# Electron affinity, ionisation energy and minimum direct gap of sheets that contain tellurium: calculated values

The table lists the calculated electron affinity, ionisation energy and minimum direct gap of 9 sheets that contain tellurium, obtained at the r2SCAN level with VASP. The structures used here had first been relaxed with rev-vdW-DF2.

```
crystal                       form  electron affinity (eV)  ionisation energy (eV)  minimum direct gap (eV)
PbBi2Te4                  2 layers                     4.3                    5.16                     0.83
GeBi2Te4                  2 layers                     4.1                    4.99                     0.85
MoTe2                     4 layers                     4.0                    4.93                     1.13
WMoTe4                    3 layers                     3.8                    4.84                     1.04
GeSnSb4Te8            single layer                     4.1                    4.82                     0.88
PbSb2Te4                  2 layers                     4.3                    4.82                     0.53
WTe2        turned 180°, Te over W                     3.6                    4.76                     1.14
SnSb2Te4                  2 layers                     4.2                    4.69                     0.46
GeSb2Te4                  2 layers                     4.2                    4.57                     0.43
```

The minimum direct gap ranged from 0.43 eV for GeSb2Te4 to 1.14 eV for WTe2. Where the electron affinity was larger, the minimum direct gap was usually smaller. One exception was PbBi2Te4 compared with SnSb2Te4. Its electron affinity was larger, at 4.3 eV versus 4.2 eV, but its minimum direct gap, at 0.83 eV, was larger than the 0.46 eV of SnSb2Te4. The comparison of PbSb2Te4 with GeSb2Te4 turned up a further case. The electron affinity of PbSb2Te4 was larger (4.3 eV versus 4.2 eV), and yet the minimum direct gap of PbSb2Te4 was larger (0.53 eV versus 0.43 eV). Among the 4 crystals that contain antimony, the minimum direct gap averaged 0.57 eV, against 1.00 eV among the rest.